Surface energy, density of states near the Fermi level and work function for films that contain silicon

The table lists surface energy, density of states near the Fermi level and work function for 8 films that contain silicon, calculated with PBEsol in Quantum ESPRESSO 7.5.

```json
[
  {"crystal": "VRuSi(110)", "crystal structure": "half-Heusler", "film": "8.0 Å", "surface energy (J/m²)": 2.100, "DOS within 0.2 eV of the Fermi level (states/eV per atom)": 1.238, "work function (eV)": 4.27},
  {"crystal": "Ti2VSi3(010)", "crystal structure": "Amm2", "film": "5.6 Å", "surface energy (J/m²)": 2.286, "DOS within 0.2 eV of the Fermi level (states/eV per atom)": 0.780, "work function (eV)": 4.58},
  {"crystal": "CaMgSi(11-20)", "crystal structure": "P-6m2", "film": "6.9 Å", "surface energy (J/m²)": 1.000, "DOS within 0.2 eV of the Fermi level (states/eV per atom)": 0.724, "work function (eV)": 3.73},
  {"crystal": "TiPtSi2(100)", "crystal structure": "Pmn2_1", "film": "8.1 Å", "surface energy (J/m²)": 1.313, "DOS within 0.2 eV of the Fermi level (states/eV per atom)": 0.490, "work function (eV)": 4.46},
  {"crystal": "NiPtSiGe(100)", "crystal structure": "Pmn2_1", "film": "8.7 Å", "surface energy (J/m²)": 1.674, "DOS within 0.2 eV of the Fermi level (states/eV per atom)": 0.458, "work function (eV)": 4.88},
  {"crystal": "Si2GeC(11-20)", "crystal structure": "P3m1", "film": "5.1 Å", "surface energy (J/m²)": 0.738, "DOS within 0.2 eV of the Fermi level (states/eV per atom)": 0.441, "work function (eV)": 5.00},
  {"crystal": "Hf2Ni3Si4(110)", "crystal structure": "Cmce", "film": "9.6 Å", "surface energy (J/m²)": 2.178, "DOS within 0.2 eV of the Fermi level (states/eV per atom)": 0.422, "work function (eV)": 4.51},
  {"crystal": "ZrSi2(110)", "crystal structure": "Cmcm", "film": "10.7 Å", "surface energy (J/m²)": 2.050, "DOS within 0.2 eV of the Fermi level (states/eV per atom)": 0.358, "work function (eV)": 3.17}
]
```

Of the crystals listed, VRuSi(110) has the highest density of states near the Fermi level and ZrSi2(110) the lowest. In this table, density of states near the Fermi level does not follow surface energy in any clear way.